**Data for iron-doped crystals: maximum atomic spin moment, density of states near the Fermi level and substitution energy**

The table lists the maximum atomic spin moment, density of states near the Fermi level and substitution energy of 11 iron-doped crystals, calculated with PBE in GPAW.

```
crystal,crystal structure,defect,max. spin moment of an atom (μB),DOS within 0.4 eV of the Fermi level (states/eV per atom),substitution energy (eV)
Ti3V2Ge3,P6_3/mcm,"Fe-doped, cell of 32 atoms",1.90,0.78,0.7
NiMoSi,half-Heusler,"Fe-doped, cell of 24 atoms",0.69,1.14,-0.9
MnB2,P6/mmm,"Fe-doped, cell of 24 atoms",2.31,0.30,0.7
NiPd2RuGe2,P-4m2,"Fe-doped, cell of 24 atoms",2.19,0.67,-0.2
Al3PN2,P3m1,"Fe-doped, cell of 36 atoms",3.24,0.13,2.3
TaCo2,cubic Laves,"Fe-doped, cell of 24 atoms",1.65,1.41,0.0
TaSiC2,P6_3mc,"Fe-doped, cell of 32 atoms",2.41,0.36,1.2
CrTe,rock salt,"Fe-doped, cell of 32 atoms",3.44,0.55,0.8
MnTe,NiAs type,"Fe-doped, −3% biaxial strain in the (0001) plane, cell of 36 atoms",3.80,0.37,0.7
Ti3Ir,Pm-3n,"Fe-doped, cell of 32 atoms",0.15,1.37,2.1
CaAl2Si2,P-3m1,"Fe-doped, cell of 30 atoms",2.45,0.26,0.8
```

The table shows a broad inverse relation between maximum atomic spin moment and density of states near the Fermi level: a larger maximum atomic spin moment usually accompanies a lower density of states near the Fermi level. An exception is Fe-doped CrTe: its maximum atomic spin moment is larger than that of Fe-doped MnB2 (3.44 μB against 2.31 μB), yet its density of states near the Fermi level is higher (0.55 states/eV per atom against 0.30 states/eV per atom). Of the crystals listed, Fe-doped TaCo2 has the highest density of states near the Fermi level (1.41 states/eV per atom) and Fe-doped Al3PN2 the lowest (0.13 states/eV per atom).

Each defect is neutral, and its energy counts the exchanged atoms against the pure elements.